Below are calculated values of maximum zone-centre phonon frequency without LO shift and volume per atom for 6 crystals that contain sulfur. The calculations used PBEsol+D3 in GPAW 26.7.0.

```
crystal    structure  max. phonon at Γ, no LO shift (cm⁻¹)  volume per atom (Å³)
Ga2SeS         P-6m2                                   356                  22.4
SnS2       CdI2 type                                   338                  21.7
GaInS2           R3m                                   336                  22.7
Cd2SeS         P-6m2                                   223                  20.8
LiGaS2           R3m                                   476                  17.3
ZnS      zinc blende                                   293                  18.7
```

The maximum zone-centre phonon frequency without LO shift ranges from 223 cm⁻¹ for Cd2SeS to 476 cm⁻¹ for LiGaS2. No clear link between maximum zone-centre phonon frequency without LO shift and volume per atom appears here. Averaged over the 3 crystals that contain gallium, the maximum zone-centre phonon frequency without LO shift is 389 cm⁻¹. Averaged over all others, it is 285 cm⁻¹.